### Crystals of the CsCl type: density and lattice parameter a

This table covers 7 crystals of the CsCl type. Its columns hold the density and lattice parameter a, which we obtain from r2SCAN+SOC calculations in VASP. Unlike the other columns, the mean atomic mass is not a calculated result but follows from the formula.

| crystal | density (g/cm³) | a (Å) | mean atomic mass (u) |
|---|---|---|---|
| InRh | 10.9 | 3.21 | 108.9 |
| GaRh | 10.6 | 3.01 | 86.3 |
| RuGe | 10.5 | 3.01 | 86.8 |
| RuSi | 8.6 | 2.92 | 64.6 |
| AlRh | 8.2 | 2.98 | 64.9 |
| YRh | 8.0 | 3.42 | 95.9 |
| ScAg | 6.4 | 3.42 | 76.4 |

The lattice parameter a and the mean atomic mass mostly go up together in this table. ScAg and RuGe break the tendency. The lattice parameter a is larger for ScAg (3.42 Å, against 3.01 Å), while the mean atomic mass is lower for ScAg (76.4 u, against 86.8 u).